Elastic constant C11 and lattice parameter a of crystals of space group P4/mbm

The table below gives calculated values of the elastic constant C11 and lattice parameter a for 11 crystals of space group P4/mbm. All calculations used MACE-MPA-0 as implemented in MACE.

```
crystal   C11 (GPa)   a (Å)
MnCr2B2       541.6  5.4993
MgHfO3        235.3  5.5700
SrHfO3        250.9  5.7839
HfPbO3        252.6  5.8265
Nb2MnB2       450.8  5.8637
Hf2AlNi2      180.7  6.9823
Al3Ge2         35.3  7.6321
La2Cu2Ag       70.0  7.7242
Cs3CuF5        33.8  7.9993
Cs3PtF5        27.7  8.0490
Y3Ag2          57.5  8.3318
```

There is a clear tendency for the elastic constant C11 to be lower in crystals whose lattice parameter a is larger. Exceptions do occur. Nb2MnB2 has a larger lattice parameter a than MgHfO3 (5.8637 Å against 5.5700 Å), yet its elastic constant C11 is higher (450.8 GPa against 235.3 GPa). In Y3Ag2 and Cs3CuF5 we find one more exception: Y3Ag2 has the larger lattice parameter a (8.3318 Å vs. 7.9993 Å), while its elastic constant C11 is higher (57.5 GPa vs. 33.8 GPa). Of all entries, MnCr2B2 has the highest elastic constant C11 (541.6 GPa) and Cs3PtF5 the lowest (27.7 GPa).